Computed minimum direct gaps of crystals of two elements

The table lists 10 crystals of two elements with their minimum direct gaps. We calculated these values with PBE0, using VASP. Structural relaxation preceded these calculations and used PBE. Unlike the other columns, the mean atomic mass comes from the formula.

```
crystal,structure,minimum direct gap (eV),mean atomic mass (u)
PbS,P6_3/mmc,2.7,120
InSb,zinc blende,0.7,118
HfO2,Pnma,6.8,70
Rb2O,R-3m,2.2,62
MgSe,zinc blende,4.2,52
ZrO2,I4_1/amd,6.5,41
Si3Ge,Fmm2,1.6,39
Ge3N4,I-43d,3.7,39
Si4Ge,R-3m,2.5,37
TiO2,Pbca,4.6,27
```

The minimum direct gap spans from 0.7 eV for InSb to 6.8 eV for HfO2. In this set, the minimum direct gap does not follow the mean atomic mass in any clear way. Averaged over the 4 crystals that contain oxygen, the minimum direct gap is 5.0 eV. The other crystals give a mean of 2.6 eV.